This table gives calculated values of the band gaps for 11 crystals of space group P-6m2. The calculations used HSE06 and were carried out in VASP. The calculations rest on crystal structures obtained beforehand by relaxation with PBEsol. Of the quantities listed, the mean atomic mass alone is taken from the formula and not from the calculations. These calculations make no statement about whether the crystals can all be obtained, and certain of them are known only as computed structures.

| crystal | band gap (eV) | mean atomic mass (u) |
|---|---|---|
| Si3Ge | 0.9 | 39 |
| Sc2GaInS6 | 1.2 | 47 |
| Ba6AgBiN2 | 0.0 | 117 |
| Sc2ZnSnO6 | 1.7 | 37 |
| Sc2ZnGeO6 | 1.4 | 32 |
| InPS2 | 0.0 | 52 |
| Sc5GaN6 | 2.1 | 32 |
| LiScSeS | 1.8 | 41 |
| TiGeO4 | 5.8 | 31 |
| Sc2ZnSiO6 | 2.0 | 28 |
| BaLiAs | 1.2 | 73 |

The mean atomic mass and the band gap vary largely in opposite directions: a higher mean atomic mass usually coincides with a smaller band gap. One deviation concerns LiScSeS and Sc2ZnGeO6. The mean atomic mass is higher for LiScSeS, at 41 u against 32 u, but the band gap of LiScSeS, 1.8 eV, is larger than that of Sc2ZnGeO6, 1.4 eV. In the series Sc2ZnSiO6 2.0 eV, Sc2ZnGeO6 1.4 eV, Sc2ZnSnO6 1.7 eV, a single element is replaced by the next one down its group of the periodic table, but the band gap neither rises nor falls consistently. Taken as a group, the 4 crystals that contain oxygen reach a mean band gap of 2.7 eV. The mean for the rest of the table is 1.0 eV.